Below are calculated mean nearest-neighbour distance and work function for 14 films with (11-20) faces that contain copper. The method throughout is r2SCAN, and the code is VASP 6.6.1.

\begin{tabular}{lrrrr}
\hline
crystal & crystal structure & film & mean nearest-neighbour distance (Å) & work function (eV) \\
\hline
ZnCuTe2(11-20) & P3m1 & 6.2 Å & 2.53 & 5.467 \\
Al3CuAg(11-20) & P3m1 & 8.4 Å & 2.52 & 4.489 \\
CuIr(11-20) & R-3m & 4.0 Å & 2.51 & 4.420 \\
Al3CuPt(11-20) & P3m1 & 4.2 Å & 2.50 & 4.753 \\
Cu2Ag(11-20) & P-3m1 & 4.0 Å & 2.50 & 4.319 \\
AlCu(11-20) & WC type & 6.9 Å & 2.48 & 4.217 \\
Al2Cu(11-20) & CdI2 type & 7.1 Å & 2.48 & 4.315 \\
NiCuSb2(11-20) & P-3m1 & 4.0 Å & 2.47 & 4.374 \\
Al3NiCu(11-20) & P-3m1 & 8.1 Å & 2.41 & 4.805 \\
ZnCuTeS(11-20) & R3m & 5.7 Å & 2.31 & 5.436 \\
Cu2AsCl(11-20) & P3m1 & 8.3 Å & 2.25 & 5.457 \\
CrCuS2(11-20) & R3m & 5.2 Å & 2.25 & 5.298 \\
ScCu2IN2(11-20) & P-6m2 & 6.5 Å & 2.07 & 4.669 \\
CuRhO2(11-20) & R-3m & 4.6 Å & 1.86 & 4.713 \\
\hline
\end{tabular}

Plotting the mean nearest-neighbour distance against the work function for this set gives no clear pattern. Of all the entries, ZnCuTe2(11-20) has the largest mean nearest-neighbour distance, at 2.53 Å, and CuRhO2(11-20) has the smallest, at 1.86 Å.